## Selenium-doped crystals, calculated distance to the site's neighbours and substitution energy

The table below lists distance to the site's neighbours and substitution energy for 14 selenium-doped crystals, calculated with PBEsol in VASP.

| crystal | crystal structure | defect | mean distance to neighbours (Å) | substitution energy (eV) |
|---|---|---|---|---|
| ZrSiO4 | I4_1/amd | Se-doped, cell of 48 atoms | 2.10 | 6.7 |
| SiC | wurtzite | Se-doped, cell of 36 atoms | 2.10 | 5.9 |
| ZrTaCN | P4/mmm | Se-doped, cell of 32 atoms | 2.49 | 4.8 |
| InP | zinc blende | Se-doped, cell of 32 atoms | 2.58 | 3.0 |
| Hf2TiCN2 | P3m1 | Se-doped, cell of 24 atoms | 2.45 | 2.0 |
| Cs2ReCl6 | Fm-3m | Se-doped, cell of 36 atoms | 2.30 | 1.8 |
| AgI | wurtzite | Se-doped, cell of 36 atoms | 2.51 | 1.2 |
| Al2Ga4As3P3 | Pm | Se-doped, cell of 24 atoms | 2.54 | 0.5 |
| Sr3P4 | Fdd2 | Se-doped, cell of 28 atoms | 2.60 | 0.2 |
| HgCdTe2 | P-4m2 | Se-doped, cell of 32 atoms | 2.68 | -0.2 |
| Cd3HgTe4 | P-43m | Se-doped, cell of 32 atoms | 2.68 | -0.2 |
| Al4SbAs3 | Pmm2 | Se-doped, cell of 32 atoms | 2.56 | -0.4 |
| CdGeAsP | R3m | Se-doped, cell of 28 atoms | 2.57 | -0.9 |
| Rb3Sb | P6_3/mmc | Se-doped, cell of 24 atoms | 3.91 | -1.1 |

Substitution energy is highest for Se-doped ZrSiO4 (6.7 eV) and lowest for Se-doped Rb3Sb (-1.1 eV). Distance to the site's neighbours and substitution energy tend to move in opposite directions: where distance to the site's neighbours is larger, substitution energy is usually lower. Se-doped InP and Se-doped AgI do not fit this pattern. Distance to the site's neighbours is larger for Se-doped InP (2.58 Å against 2.51 Å), while its substitution energy is higher (3.0 eV against 1.2 eV). Of the crystals, 3 contain carbon. Their substitution energy averages 4.2 eV, against 1.0 eV for the remainder. Se-doped InP (distance to the site's neighbours 2.58 Å, substitution energy 3.0 eV) and Se-doped Al4SbAs3 (distance to the site's neighbours 2.56 Å, substitution energy -0.4 eV) match closely in distance to the site's neighbours but not in substitution energy.

Only neutral defects are considered. The atoms involved are exchanged with the pure elements.